Calculated density of states near the Fermi level and maximum atomic spin moment of point defects in crystals that contain manganese

Using VASP 6.6.1 with PBEsol, we calculated the density of states near the Fermi level and maximum atomic spin moment of 11 point defects in crystals that contain manganese. Here are the numbers. The crystal structures used here had been relaxed beforehand with PBE.

| crystal | crystal structure | defect | DOS within 0.4 eV of the Fermi level (states/eV per atom) | max. spin moment of an atom (μB) |
|---|---|---|---|---|
| MnNi3 | Cu3Au type | Cr-doped, cell of 32 atoms | 1.1 | 3.3 |
| MnZn5O6 | P3m1 | 20% Ga | 0.1 | 4.4 |
| Mn6FeCu | Pm-3 | 16.7% Hf | 1.4 | 1.2 |
| MnNiTeSe | P3m1 | 25% P | 0.7 | 3.4 |
| Mn2Al5 | P4/mbm | 12.5% Zn | 0.5 | 2.0 |
| MnIr | P4/mmm | Co-doped, cell of 32 atoms | 1.1 | 2.4 |
| MnFe2Pt | Pmm2 | 25% Pb | 1.1 | 3.3 |
| MnPt3 | Cu3Au type | Pt vacancy, cell of 31 atoms | 0.9 | 3.8 |
| Mn2HN | R-3m | H vacancy, cell of 27 atoms | 0.6 | 1.9 |
| Mn2FeCo3Ni6 | Pmm2 | 16.7% Li | 1.1 | 3.2 |
| Ti2MnFe | P4/mmm | Au-doped, +1.5% biaxial strain in the (001) plane, cell of 32 atoms | 0.7 | 0.7 |

Looking at the maximum atomic spin moment, MnZn5O6 with 20% Ga comes out on top with 4.4 μB, and Au-doped Ti2MnFe comes last with 0.7 μB. In this table there is no clear relation between the maximum atomic spin moment and the density of states near the Fermi level.